## Calculated outward shift of the neighbours, maximum shift of a host atom and density of states near the Fermi level for point defects in crystals that contain copper

This table covers outward shift of the neighbours, maximum shift of a host atom and density of states near the Fermi level for 11 point defects in crystals that contain copper. The numbers come from calculations. They were run in the unnamed plane-wave code with PBEsol.

<table>
<tr><th>crystal</th><th>crystal structure</th><th>defect</th><th>mean outward shift of neighbours (Å)</th><th>max. shift of a host atom (Å)</th><th>DOS within 0.4 eV of the Fermi level (states/eV per atom)</th></tr>
<tr><td>AlCoCu2</td><td>R-3m</td><td>Cu vacancy, cell of 35 atoms</td><td>0.0</td><td>0.045</td><td>0.698</td></tr>
<tr><td>Al2Ni3Cu3</td><td>P-4m2</td><td>Cu vacancy (next to 4 Al, 2 Cu and 6 Ni), cell of 31 atoms</td><td>0.0</td><td>0.051</td><td>0.388</td></tr>
<tr><td>Cu6GeSn</td><td>Pmm2</td><td>Sn-on-Ge antisite, cell of 32 atoms</td><td>0.1</td><td>0.077</td><td>0.256</td></tr>
<tr><td>CuAu5Sn6</td><td>P-3m1</td><td>Sn vacancy (site 1 of 3), cell of 35 atoms</td><td>0.0</td><td>0.094</td><td>0.360</td></tr>
<tr><td>ZnCu7</td><td>P2/m</td><td>Zn vacancy, cell of 31 atoms</td><td>0.0</td><td>0.141</td><td>0.313</td></tr>
<tr><td>AlCu6Sn</td><td>Pmm2</td><td>Cu vacancy (site 2 of 4), cell of 31 atoms</td><td>0.0</td><td>0.145</td><td>0.305</td></tr>
<tr><td>Al2CuAg</td><td>Pmmm</td><td>Ag vacancy, cell of 31 atoms</td><td>−0.1</td><td>0.145</td><td>0.306</td></tr>
<tr><td>CuPd2Sn</td><td>P4/mmm</td><td>Sn-on-Pd antisite, cell of 32 atoms</td><td>0.0</td><td>0.191</td><td>0.432</td></tr>
<tr><td>Al2Cu</td><td>Cmcm</td><td>Al vacancy (next to 8 Al and 4 Cu), cell of 35 atoms</td><td>−0.1</td><td>0.204</td><td>0.341</td></tr>
<tr><td>In5CuSe8</td><td>F-43m</td><td>In vacancy (4-fold site), cell of 27 atoms</td><td>−0.1</td><td>0.213</td><td>0.563</td></tr>
<tr><td>BaCuAs</td><td>P6_3/mmc</td><td>As vacancy, cell of 23 atoms</td><td>0.3</td><td>0.312</td><td>0.411</td></tr>
</table>

The maximum shift of a host atom and the density of states near the Fermi level show no clear relation in this table. The top value of the density of states near the Fermi level belongs to the Cu vacancy in AlCoCu2: 0.698 states/eV per atom. The bottom value belongs to the Sn-on-Ge antisite in Cu6GeSn: 0.256 states/eV per atom.